**Calculated bulk modulus, formation energy and longitudinal speed of sound of crystals of two elements**

Calculated values of the bulk modulus, formation energy and longitudinal speed of sound are reported for 8 crystals of two elements. UPET 0.3.1 was used throughout, with PET-OMat-S as the method.

```
crystal  structure  bulk modulus (GPa)  formation energy (eV/atom)  longitudinal speed of sound (km/s)
Cd6Mo        Fm-3m                  72                       0.131                               3.889
CrCo2       I4/mmm                 169                       0.092                               6.007
Si3P4         P6_3                  74                       0.052                               7.323
Ni2Pd         C2/c                 189                       0.031                               5.258
Mg2Ni       I4/mcm                  61                      -0.162                               5.337
MoN       P6_3/mmc                 356                      -0.483                               8.324
LaB6         Pm-3m                 172                      -0.552                               8.420
ScH2      fluorite                  94                      -0.686                               7.430
```

A tendency for the longitudinal speed of sound to be lower in crystals whose formation energy is higher can be seen in the table. This tendency does not hold for CrCo2 and Ni2Pd. Although CrCo2 has the higher formation energy of the two (0.092 eV/atom against 0.031 eV/atom), its longitudinal speed of sound, 6.007 km/s, is higher than that of Ni2Pd, 5.258 km/s.